Below are the formation energy, density and mean nearest-neighbour distance of 15 crystals of space group Cmmm. All values come from calculations with PBEsol in GPAW. Calculations of this kind do not show whether all of these crystals can be made, and some of them exist only on paper.

```json
[
  {"crystal": "Hf3SiO8", "formation energy (eV/atom)": -3.2111, "density (g/cm³)": 8.5, "mean nearest-neighbour distance (Å)": 1.9248},
  {"crystal": "ZnCoF4", "formation energy (eV/atom)": -1.9368, "density (g/cm³)": 4.8, "mean nearest-neighbour distance (Å)": 2.0111},
  {"crystal": "InCuF4", "formation energy (eV/atom)": -1.8941, "density (g/cm³)": 5.1, "mean nearest-neighbour distance (Å)": 2.1169},
  {"crystal": "Ti3CN2", "formation energy (eV/atom)": -1.6020, "density (g/cm³)": 5.3, "mean nearest-neighbour distance (Å)": 2.1141},
  {"crystal": "RuWO4", "formation energy (eV/atom)": -1.5941, "density (g/cm³)": 9.0, "mean nearest-neighbour distance (Å)": 1.9557},
  {"crystal": "LiAlBr4", "formation energy (eV/atom)": -1.3509, "density (g/cm³)": 3.9, "mean nearest-neighbour distance (Å)": 2.5067},
  {"crystal": "W2S3O3", "formation energy (eV/atom)": -1.0851, "density (g/cm³)": 5.7, "mean nearest-neighbour distance (Å)": 2.0606},
  {"crystal": "SiCO4", "formation energy (eV/atom)": -0.9836, "density (g/cm³)": 3.8, "mean nearest-neighbour distance (Å)": 1.6311},
  {"crystal": "MnAl4NiIr2", "formation energy (eV/atom)": -0.6688, "density (g/cm³)": 9.9, "mean nearest-neighbour distance (Å)": 2.5184},
  {"crystal": "AlIn3Pt2", "formation energy (eV/atom)": -0.5512, "density (g/cm³)": 10.3, "mean nearest-neighbour distance (Å)": 2.6469},
  {"crystal": "HfTiCu2Ge2", "formation energy (eV/atom)": -0.5265, "density (g/cm³)": 9.2, "mean nearest-neighbour distance (Å)": 2.5563},
  {"crystal": "TaNbW2Si8", "formation energy (eV/atom)": -0.4886, "density (g/cm³)": 8.6, "mean nearest-neighbour distance (Å)": 2.6404},
  {"crystal": "YMg2B6", "formation energy (eV/atom)": -0.2982, "density (g/cm³)": 3.6, "mean nearest-neighbour distance (Å)": 2.0334},
  {"crystal": "ZnCd3Te4", "formation energy (eV/atom)": -0.2246, "density (g/cm³)": 7.2, "mean nearest-neighbour distance (Å)": 2.8280},
  {"crystal": "Al3Sn", "formation energy (eV/atom)": 0.1368, "density (g/cm³)": 4.3, "mean nearest-neighbour distance (Å)": 2.9701}
]
```

As a tendency, a higher formation energy goes with a larger mean nearest-neighbour distance. A few crystals may depart from it. Compare SiCO4 with InCuF4: the formation energy is higher for SiCO4 (-0.9836 eV/atom) than for InCuF4 (-1.8941 eV/atom), while the mean nearest-neighbour distance of SiCO4 (1.6311 Å) is smaller than that of InCuF4 (2.1169 Å). This is an exception to the tendency. The mean nearest-neighbour distance ranges from 1.6311 Å for SiCO4 to 2.9701 Å for Al3Sn.